**Table of band gap, volume per atom and density for crystals that contain cadmium**

Using VASP, the band gap, volume per atom and density of the 14 crystals that contain cadmium collected in this table were computed with PBEsol. As for the mean atomic mass, it is fixed by the formula and does not depend on the calculations.

```
crystal     structure  mean atomic mass (u)  band gap (eV)  volume per atom (Å³)  density (g/cm³)
SrCdS2O8         Amm2                  32.7          2.974                13.287             4.08
ZnBe2CdTe4         Cm                  88.3          1.748                26.204             5.59
Cd2PbSeS2        P3m1                  95.9          1.136                28.566             5.57
Cd2SeS         Pmc2_1                  84.0          0.757                26.477             5.27
Cd6TeSe3S2         Cm                  91.9          0.557                27.925             5.47
CdZnS2          P-6m2                  60.5          0.532                21.527             4.67
NaCdCuTe2       P-4m2                  90.8          0.267                27.588             5.47
ScCd4            I4/m                  98.9          0.000                20.759             7.91
Zr5CdPb3     P6_3/mcm                 132.2          0.000                22.090             9.94
CaCd3Si        P4/nmm                  81.1          0.000                22.604             5.96
MgCd             Amm2                  68.4          0.000                20.578             5.52
CdGeAs2            Cm                  83.7          0.000                25.724             5.40
CsCd4AsN2      P4/mmm                  85.7          0.000                21.977             6.47
SrCdCuPd        F-43m                  92.5          0.000                20.185             7.61
```

With 9.94 g/cm³, Zr5CdPb3 shows the highest density in the table, while the lowest density, 4.08 g/cm³, belongs to SrCdS2O8. Crystals with a higher mean atomic mass tend to have a higher density as well. This does not hold for Cd6TeSe3S2 compared with CaCd3Si. With a higher mean atomic mass, 91.9 u versus 81.1 u, Cd6TeSe3S2 nonetheless has a lower density, 5.47 g/cm³ versus 5.96 g/cm³. Although its atoms are heavier, Cd6TeSe3S2 is the less dense of the two, because they take up more room, with a volume per atom of 27.925 Å³ against 22.604 Å³ for CaCd3Si. Density is the mean atomic mass divided by the volume per atom, and here the difference in volume outweighs the difference in mass. Splitting the table into the 5 crystals that contain sulfur and the rest gives mean values of density of 5.01 g/cm³ and 6.65 g/cm³, respectively. With PBEsol, calculated band gaps are usually smaller than the measured values.